We calculated density of states near the Fermi level and Fermi velocity for 8 crystals that contain niobium with PBE, running FLEUR. The values follow. The mean atomic mass is not a calculated result but follows from the formula.

```
crystal   structure  mean atomic mass (u)  DOS within 0.2 eV of the Fermi level (states/eV per atom)  mean Fermi velocity (×10⁵ m/s)
NbRuN2       P4/mmm                  55.5                                                        0.5                             4.0
HfNbC2       P4/mmm                  73.9                                                        0.3                             6.9
NbNiSi2       I-4m2                  51.9                                                        0.4                             4.2
TaNbC2         R-3m                  74.5                                                        0.3                             7.3
NbAl2Ni     Heusler                  51.4                                                        1.0                             2.7
TaNbRu2        Pmmm                 119.0                                                        1.1                             4.0
NbIr3    Cu3Au type                 167.4                                                        0.4                             6.0
TaNb           R-3m                 136.9                                                        1.4                             4.7
```

Crystals with a higher Fermi velocity mostly have a lower density of states near the Fermi level. An exception is TaNb. Its Fermi velocity, 4.7 ×10⁵ m/s, is higher than that of NbRuN2, 4.0 ×10⁵ m/s, but its density of states near the Fermi level, 1.4 states/eV per atom, is higher than the 0.5 states/eV per atom of NbRuN2.